This data set contains 6 films that contain arsenic. For each, PySCF with PBEsol provides the calculated electron affinity, minimum direct gap and ionisation energy. A prior relaxation with r2SCAN provides the crystal structures for these calculations.

```
crystal,crystal structure,film,electron affinity (eV),minimum direct gap (eV),ionisation energy (eV)
In5Sb3As2(11-20),R3m,9.0 Å,3.873,0.737,4.61
In2AgAsSe2(100),I-4m2,4.3 Å,4.363,0.284,4.65
In3SbAsP(100),Imm2,8.9 Å,4.098,0.625,4.72
AlIn2Sb2As(010),Imm2,6.6 Å,4.574,0.512,4.81
Al2BAsP2(100),I-4m2,3.6 Å,3.592,1.558,5.15
AlAs(001),Pa-3,13.9 Å,4.096,1.104,5.20
```

The table's largest electron affinity belongs to AlIn2Sb2As(010) (4.574 eV), its smallest to Al2BAsP2(100) (3.592 eV). As a rule, though not without exceptions, the electron affinity is smaller where the minimum direct gap is larger. AlIn2Sb2As(010) and In2AgAsSe2(100) run against this tendency: AlIn2Sb2As(010) has the larger minimum direct gap (0.512 eV against 0.284 eV), yet its electron affinity is larger (4.574 eV against 4.363 eV).